## Crystals of three elements compared by degrees of spin polarisation near the Fermi level

Calculations with MS2 in VASP 6.6.1 provide the degrees of spin polarisation near the Fermi level of the 8 crystals of three elements shown in the table below. Prior to these calculations, all structures were relaxed with r2SCAN. The column of mean atomic mass is obtained from the formula of each crystal rather than from the calculations.

\begin{tabular}{lrrr}
\hline
crystal & structure & mean atomic mass (u) & degree of spin polarisation (\%) \\
\hline
CoAu3Sn4 & P2/m & 140.6 & 11 \\
BaCo2As2 & I4/mmm & 81.0 & 24 \\
Tl2MoCl6 & Fm-3m & 79.7 & 100 \\
CoPdGe & P4/nmm & 79.3 & 48 \\
SrCo2As2 & I4/mmm & 71.1 & 22 \\
Co4NiGe & P-6m2 & 61.2 & 49 \\
TiCoGe & P-62m & 59.8 & 6 \\
TiAlO3 & R3c & 24.6 & 100 \\
\hline
\end{tabular}

In these data, knowledge of the mean atomic mass gives little indication of the degree of spin polarisation near the Fermi level. Although the mean atomic mass of Tl2MoCl6 (79.7 u) is close to that of CoPdGe (79.3 u), their degree of spin polarisation near the Fermi level differs markedly: 100 % against 48 %.